### Mean nearest-neighbour distance, work function and surface energy of films that contain phosphorus

The table below lists the mean nearest-neighbour distance, work function and surface energy of 16 films that contain phosphorus, all calculated with PBEsol in GPAW.

<table>
<tr><th>crystal</th><th>crystal structure</th><th>film</th><th>mean nearest-neighbour distance (Å)</th><th>work function (eV)</th><th>surface energy (J/m²)</th></tr>
<tr><td>Na3P(10-10)</td><td>P6_3/mmc</td><td>17.1 Å</td><td>2.779</td><td>3.028</td><td>0.821</td></tr>
<tr><td>ScP(110)</td><td>rock salt</td><td>5.6 Å</td><td>2.583</td><td>4.275</td><td>1.815</td></tr>
<tr><td>YCuAsP(100)</td><td>P4/nmm</td><td>5.7 Å</td><td>2.523</td><td>4.399</td><td>1.534</td></tr>
<tr><td>InSb2P3(11-20)</td><td>P-6m2</td><td>9.2 Å</td><td>2.499</td><td>4.437</td><td>0.318</td></tr>
<tr><td>Li2AuP(0001)</td><td>P6_3/mmc</td><td>3.9 Å</td><td>2.477</td><td>1.436</td><td>0.445</td></tr>
<tr><td>NbAsP(100)</td><td>C2/m</td><td>15.8 Å</td><td>2.458</td><td>3.748</td><td>2.359</td></tr>
<tr><td>WP(11-20)</td><td>WC type</td><td>9.6 Å</td><td>2.422</td><td>4.792</td><td>2.659</td></tr>
<tr><td>WP2(100)</td><td>C2/m</td><td>14.8 Å</td><td>2.399</td><td>4.696</td><td>1.797</td></tr>
<tr><td>TiP(11-20)</td><td>P6_3/mmc</td><td>6.9 Å</td><td>2.371</td><td>4.404</td><td>1.902</td></tr>
<tr><td>TaVP2(100)</td><td>Imm2</td><td>9.6 Å</td><td>2.369</td><td>4.766</td><td>2.989</td></tr>
<tr><td>As3P(10-11)</td><td>R-3m</td><td>5.4 Å</td><td>2.369</td><td>4.128</td><td>0.304</td></tr>
<tr><td>In2BAsP2(100)</td><td>I-4m2</td><td>5.7 Å</td><td>2.289</td><td>4.842</td><td>0.611</td></tr>
<tr><td>GeP3(10-11)</td><td>R-3m</td><td>5.1 Å</td><td>2.268</td><td>4.164</td><td>0.487</td></tr>
<tr><td>ScCu2PS2(100)</td><td>I4/mmm</td><td>3.7 Å</td><td>2.267</td><td>5.796</td><td>0.812</td></tr>
<tr><td>ZnSiP2(11-20)</td><td>P3m1</td><td>5.6 Å</td><td>2.229</td><td>5.506</td><td>0.702</td></tr>
<tr><td>AlB2AsP2(010)</td><td>Imm2</td><td>5.2 Å</td><td>2.071</td><td>5.212</td><td>1.192</td></tr>
</table>

Of all the crystals listed, ScCu2PS2(100) has the largest work function (5.796 eV) and Li2AuP(0001) the smallest (1.436 eV). There is a general tendency for the work function to be smaller where the mean nearest-neighbour distance is larger. WP(11-20) and GeP3(10-11) run against this tendency. Although the mean nearest-neighbour distance of WP(11-20) is larger, 2.422 Å as against 2.268 Å, its work function (4.792 eV) is larger than that of GeP3(10-11) (4.164 eV). InSb2P3(11-20) and As3P(10-11) also go against the tendency: InSb2P3(11-20) has the larger mean nearest-neighbour distance (2.499 Å against 2.369 Å), yet its work function is larger than that of As3P(10-11) (4.437 eV against 4.128 eV). Although the mean nearest-neighbour distance is almost identical for Li2AuP(0001) (2.477 Å) and NbAsP(100) (2.458 Å), the work function is 1.436 eV for the former and 3.748 eV for the latter.